Calculated volume per atom, density and band gap for crystals of space group P-62m that contain sulfur

Listed below are 15 crystals of space group P-62m that contain sulfur together with their volume per atom, density and band gap. The values come from r2SCAN calculations performed in VASP 6.6.1. The mean atomic mass requires no calculation beyond the chemical formula of each crystal.

| crystal | volume per atom (Å³) | mean atomic mass (u) | density (g/cm³) | band gap (eV) |
|---|---|---|---|---|
| V3Cu2TeS6 | 16.67 | 50.0 | 4.98 | 0.00 |
| V3Au2TeS6 | 17.42 | 72.2 | 6.89 | 0.00 |
| V3Ag2TeS6 | 17.75 | 57.4 | 5.37 | 0.00 |
| Ta9Co2S6 | 17.81 | 114.0 | 10.64 | 0.00 |
| Zr6FeS2 | 18.28 | 74.1 | 6.73 | 0.00 |
| Na2V3TeS6 | 18.85 | 43.2 | 3.81 | 0.00 |
| NaS | 22.02 | 27.5 | 2.08 | 1.23 |
| Lu3Sc5S | 24.19 | 86.9 | 5.96 | 0.00 |
| KS | 30.52 | 35.6 | 1.94 | 1.82 |
| K5LiS3 | 31.45 | 33.2 | 1.75 | 2.08 |
| K5CuS3 | 31.71 | 39.5 | 2.07 | 0.85 |
| K5NaS3 | 32.58 | 35.0 | 1.78 | 1.89 |
| K5AgS3 | 32.72 | 44.4 | 2.25 | 1.53 |
| CsKS2 | 35.81 | 59.0 | 2.74 | 1.93 |
| CsS | 40.28 | 82.5 | 3.40 | 1.88 |

There is a general tendency for the volume per atom to increase along with the band gap, with some departures from it. One departure concerns K5LiS3 and K5AgS3. The band gap is 2.08 eV for K5LiS3 and 1.53 eV for K5AgS3, while the volume per atom is 31.45 Å³ and 32.72 Å³ respectively, so the volume per atom of K5LiS3 is smaller despite the larger band gap. Splitting the table by whether the crystals contain vanadium gives mean volumes per atom of 17.67 Å³ for those 4 and 28.85 Å³ for the rest.